**Table of minimum direct gaps: crystals that contain sulfur**

For 7 crystals that contain sulfur, the minimum direct gaps were calculated with revTPSS using VASP, and the table gives the results. Structures come from a prior relaxation with PBE+D3(BJ). Of the quantities shown, the mean atomic mass is the one set by the formula alone.

```
crystal  structure  mean atomic mass (u)  minimum direct gap (eV)
HfTiS4       P-3m1                 59.10                     0.40
WMoS4           Pm                 68.01                     1.61
HfSnS4       P-3m1                 70.91                     1.68
Mo2SeS3       P3m1                 61.18                     1.34
W4SeS7        P3m1                 86.56                     1.39
MoSeS          R3m                 68.99                     1.68
WSeS        P6_3mc                 98.29                     1.71
```

In most pairs, the crystal with the higher mean atomic mass also has the larger minimum direct gap. W4SeS7 and MoSeS run against this tendency: W4SeS7 has the higher mean atomic mass (86.56 u against 68.99 u), yet its minimum direct gap is smaller, 1.39 eV against 1.68 eV. The minimum direct gap ranges from 0.40 eV for HfTiS4 to 1.71 eV for WSeS.